**Results for effective electron mass and band gap of crystals that contain bromine**

For 8 crystals that contain bromine, the effective electron mass and band gap were calculated with WC using FLEUR, and the values are given below. All calculations were performed on structures previously relaxed with r2SCAN. Unlike the other columns, the mean atomic mass follows directly from the formula.

```
crystal     structure  electron mass (mₑ)  band gap (eV)  mean atomic mass (u)
Sr3AsBr3        Pm-3m                0.39           1.47                    82
SrCa2AsBr3     P4/mmm                0.41           1.31                    69
Sc3C2Br         P-3m1                0.39           0.52                    40
Cs2IBr         P4/mmm                0.29           3.60                   118
CsRbCd2Br6      Fm-3m                0.14           0.65                    92
K3BrO           Pm-3m                0.35           0.97                    43
Rb3BrO          Pm-3m                0.31           0.47                    70
Li3BrO          Pm-3m                0.40           4.33                    23
```

The smallest effective electron mass was calculated for CsRbCd2Br6 and the largest for SrCa2AsBr3, with values of 0.14 mₑ and 0.41 mₑ respectively. Crystals with a larger effective electron mass tend to have a lower mean atomic mass. An exception is found in SrCa2AsBr3 and Sc3C2Br: the effective electron mass of SrCa2AsBr3 is larger (0.41 mₑ against 0.39 mₑ), yet its mean atomic mass is higher (69 u against 40 u). Calculated with WC, band gaps usually come out smaller than measured ones.